For 8 crystals that contain oxygen, the Young's modulus, bulk modulus and volume per atom given in the table were obtained from MACE-MPA-0+D3(BJ) calculations performed with MACE. The mean atomic mass is not a calculated result but follows directly from the chemical formula.

```
crystal,Young's modulus (GPa),mean atomic mass (u),bulk modulus (GPa),volume per atom (Å³)
Zn4SiSnO8 (F-43m),128.6,38.3,168.21,10.923
CaZrO3 (R-3),138.7,35.9,121.24,13.882
MgGeO3 (R-3c),159.3,29.0,114.50,11.021
LaMg2TaO6 (R-3),197.6,46.4,151.17,12.928
VGaO4 (Cmmm),221.9,30.8,190.07,10.117
ZrHfSiGeO8 (I-4),248.8,41.5,225.23,10.256
TiO2 (fluorite),258.7,26.6,255.71,9.209
Si2GeSnO8 (Pmmm),344.4,31.3,235.24,9.477
```

A smaller volume per atom is mostly found in crystals whose bulk modulus is higher. Not all pairs follow the trend. For CaZrO3, the bulk modulus is higher than for MgGeO3 (121.24 GPa against 114.50 GPa), while the volume per atom of CaZrO3 (13.882 Å³) is larger than that of MgGeO3 (11.021 Å³). The bulk modulus is highest for TiO2 (255.71 GPa) and lowest for MgGeO3 (114.50 GPa).